The table below lists the work function and mean nearest-neighbour distance of 9 films that contain carbon, all calculated with PBEsol in VASP 6.6.1.

```
crystal         crystal structure   film  work function (eV)  mean nearest-neighbour distance (Å)
Si3GeC2(11-20)               P3m1  6.5 Å                 4.6                                1.942
CrMoCN(11-20)                P3m1  7.0 Å                 4.2                                1.952
Ga4C3(11-20)                 R-3m  5.1 Å                 4.4                                1.957
W2C(001)                     Pbcn  7.8 Å                 4.0                                2.076
ZrHfCN(11-20)                P3m1  6.4 Å                 3.5                                2.134
Ta2C(10-10)             CdI2 type  8.0 Å                 3.8                                2.136
TaNbC2(11-20)               P-6m2  9.1 Å                 4.0                                2.153
Hf4CN3(11-20)                R-3m  4.8 Å                 3.6                                2.190
Nb2CS(11-20)             P6_3/mmc  4.9 Å                 3.9                                2.223
```

Among these crystals, the largest mean nearest-neighbour distance belongs to Nb2CS(11-20) (2.223 Å) and the smallest mean nearest-neighbour distance to Si3GeC2(11-20) (1.942 Å). Where the mean nearest-neighbour distance is larger, the work function is mostly smaller. Compared with ZrHfCN(11-20), Nb2CS(11-20) has the larger mean nearest-neighbour distance (2.223 Å against 2.134 Å). Even so, its work function is larger: 3.9 eV against 3.5 eV.